## Comparing films with (11-20) faces by surface energy and mean nearest-neighbour distance

For 9 films with (11-20) faces, we calculated the surface energy and mean nearest-neighbour distance with PET-OMat-S+D3(BJ), using UPET, and gathered the results in the table.

| crystal | crystal structure | film | surface energy (J/m²) | mean nearest-neighbour distance (Å) |
|---|---|---|---|---|
| Cd2HgTe2Se(11-20) | P3m1 | 9.0 Å | 0.3 | 2.7070 |
| InAgAsI(11-20) | R3m | 4.3 Å | 0.4 | 2.6037 |
| Zn2HgTe3(11-20) | P3m1 | 6.6 Å | 0.4 | 2.6450 |
| ZnSe(11-20) | wurtzite | 6.1 Å | 0.5 | 2.4122 |
| GaInSb2(11-20) | R3m | 11.4 Å | 0.6 | 2.7022 |
| In3As2P(11-20) | P3m1 | 4.3 Å | 0.6 | 2.5693 |
| Hf2P2S(11-20) | P-3m1 | 5.6 Å | 1.1 | 2.4170 |
| CdSnO3(11-20) | R-3 | 11.0 Å | 1.4 | 2.0883 |
| ZnGeN2(11-20) | R3m | 8.1 Å | 1.5 | 1.8581 |

There is a clear tendency here for a higher surface energy to come with a smaller mean nearest-neighbour distance. Not every crystal fits. GaInSb2(11-20) has a surface energy of 0.6 J/m² and InAgAsI(11-20) one of 0.4 J/m², so the surface energy of GaInSb2(11-20) is higher. Yet the mean nearest-neighbour distance of GaInSb2(11-20) is larger: 2.7022 Å against 2.6037 Å. No crystal in the table exceeds the surface energy of ZnGeN2(11-20), at 1.5 J/m², and none falls below that of Cd2HgTe2Se(11-20), at 0.3 J/m².